Gap between filled and empty levels and maximum atomic spin moment across point defects in crystals that contain caesium

Below, 13 point defects in crystals that contain caesium are compared by their gap between filled and empty levels and maximum atomic spin moment. Every entry is a calculated result, obtained with PBE in Quantum ESPRESSO.

```
crystal     crystal structure                                                                 defect  gap between filled and empty levels (eV)  max. spin moment of an atom (μB)
CsSrCl3                  Cmcm                             Cl vacancy (5-fold site), cell of 29 atoms                                     0.290                              0.03
CsClO4                  F-43m                                           Cs vacancy, cell of 23 atoms                                     0.000                              0.06
Cs5AgSe3                P-62m                             Cs vacancy (3-fold site), cell of 26 atoms                                     0.021                              0.06
CsAlO2                  Fd-3m                                      Al interstitial, cell of 33 atoms                                     0.731                              0.07
CsLiSO4                  P6_3                                             Ba-doped, cell of 28 atoms                                     0.194                              0.12
CsBr                   I4/mmm  Cs vacancy, −1.5% biaxial strain in the (001) plane, cell of 31 atoms                                     0.000                              0.12
CsMgCl3              P6_3/mmc                                      Cs interstitial, cell of 31 atoms                                     0.384                              0.14
CsLiTeO4                  I-4                                             Ta-doped, cell of 28 atoms                                     0.025                              0.20
Cs2SrV4O12             P4/mmm                                                                8.33% F                                     0.000                              0.26
Cs3BiSbBr9               P3m1                            Br vacancy (next to 1 Sb), cell of 27 atoms                                     0.533                              0.29
Cs3As5O9                 P31m                             As vacancy (site 2 of 2), cell of 33 atoms                                     0.470                              0.35
CsCdF3                   R-3m                          25% Au, +3% biaxial strain in the (111) plane                                     0.573                              0.53
CsLaNF                    R3m                                              C-doped, cell of 28 atoms                                     0.000                              0.57
```

The maximum atomic spin moment and the gap between filled and empty levels appear to vary independently of each other within this set.